### Mean nearest-neighbour distance and density of crystals that contain indium

We used MACE with MACE-MPA-0+D3(BJ) to calculate the mean nearest-neighbour distance and density of 10 crystals that contain indium, and the table summarizes what came out.

```
crystal,mean nearest-neighbour distance (Å),density (g/cm³)
In3Sb3Te8Se (Cm),2.9292,6.63
InSb3Te3Se3 (Cm),2.8608,6.40
Ga2InSb2As (Cm),2.5721,5.54
In3SbP2 (Cc),2.5914,5.17
Al2GaInO6 (Cm),1.8551,5.07
GaIn3AsP3 (Pm),2.4819,4.80
AlInAs2 (F-43m),2.5059,4.76
Sc3InN4 (Pmm2),2.1282,4.72
Al5InN6 (P31m),1.9042,4.14
RbInH4 (I-4m2),1.9735,3.12
```

On the whole, crystals with a larger mean nearest-neighbour distance also tend to have a higher density, although the trend is not without exceptions. Sc3InN4 and Al2GaInO6 go against this tendency: with a mean nearest-neighbour distance of 2.1282 Å, Sc3InN4 exceeds Al2GaInO6 (1.8551 Å) in this respect, yet its density, 4.72 g/cm³, is lower than that of Al2GaInO6, 5.07 g/cm³.

Across the table, the density ranges from 3.12 g/cm³ for RbInH4 to 6.63 g/cm³ for In3Sb3Te8Se. Averaged over the 4 crystals that contain antimony, the density is 5.94 g/cm³, whereas the remaining crystals average 4.43 g/cm³.